**Table: mean nearest-neighbour distance and electronic permittivity of crystals that contain strontium**

Here you find 9 crystals that contain strontium, each with its mean nearest-neighbour distance and electronic permittivity. These numbers come from PBE calculations run in VASP 6.6.1.

```
crystal	structure	mean nearest-neighbour distance (Å)	electronic relative permittivity
SrMg2Sb2	P-3m1	2.995	10.2
SrTi2SnO6	Fm-3m	2.135	7.9
SrMg2N2	P-3m1	2.294	6.1
SrHfMoO6	F-43m	2.040	6.1
Sr3HfTi2O9	P-3m1	2.139	5.5
Sr2ZrHfO6	I4/m	2.197	4.5
Sr2SO	R-3m	2.764	4.5
SrH2	fluorite	2.542	3.6
BaSrH3NO6	P-6	1.368	2.8
```

The mean nearest-neighbour distance is largest for SrMg2Sb2 (2.995 Å) and smallest for BaSrH3NO6 (1.368 Å). For these crystals, the mean nearest-neighbour distance and the electronic permittivity appear to be unrelated.